### Maximum zone-centre phonon frequency without LO shift, density and minimum optical phonon frequency of crystals of space group P-4m2

Calculated maximum zone-centre phonon frequency without LO shift, density and minimum optical phonon frequency are tabulated for 14 crystals of space group P-4m2. Calculations were done with MACE-MPA-0 in MACE 0.3.16. The mean atomic mass is given by the chemical formula alone and was not calculated.

```
crystal,"max. phonon at Γ, no LO shift (cm⁻¹)",density (g/cm³),mean atomic mass (u),min. optical phonon at Γ (cm⁻¹)
Ca3Zr3In2C2,449.3,5.0,65,-184.0
In2AsN,384.2,6.1,80,68.3
HfVO4,638.3,7.7,49,-170.8
ZrHfTa2O8,611.6,9.5,63,-96.4
HfSiO4,756.4,7.0,45,99.1
GeSiC2,732.6,4.5,31,255.6
ZrHf2NbO8,656.2,8.2,56,-36.2
La3Zr3In2C2,443.1,6.8,94,-240.4
TiCo3Ir3Mo,252.2,14.0,112,107.7
ZrTa2GeO8,652.4,7.9,54,-105.6
CuAgH2O2,3483.8,5.4,34,-70.3
TiCo3Pt3Mo,247.8,13.6,113,101.5
V3Mn3Ga2N2,547.8,6.7,49,101.9
Pt2IN,367.4,11.4,133,50.9
```

Where the maximum zone-centre phonon frequency without LO shift is higher, the mean atomic mass is usually lower. The trend is not followed by ZrHf2NbO8 and V3Mn3Ga2N2. The maximum zone-centre phonon frequency without LO shift of ZrHf2NbO8 is higher (656.2 cm⁻¹, against 547.8 cm⁻¹ for V3Mn3Ga2N2), while the mean atomic mass of ZrHf2NbO8, at 56 u, is higher than the 49 u of V3Mn3Ga2N2. The 6 crystals that contain oxygen have a mean maximum zone-centre phonon frequency without LO shift of 1133.1 cm⁻¹, the others a mean of 428.1 cm⁻¹. Any frequency given as negative is imaginary. The presence of such a mode indicates that the structure is unstable in this form. Whether each of these crystals can be made is not shown by such calculations, and some are known only on paper.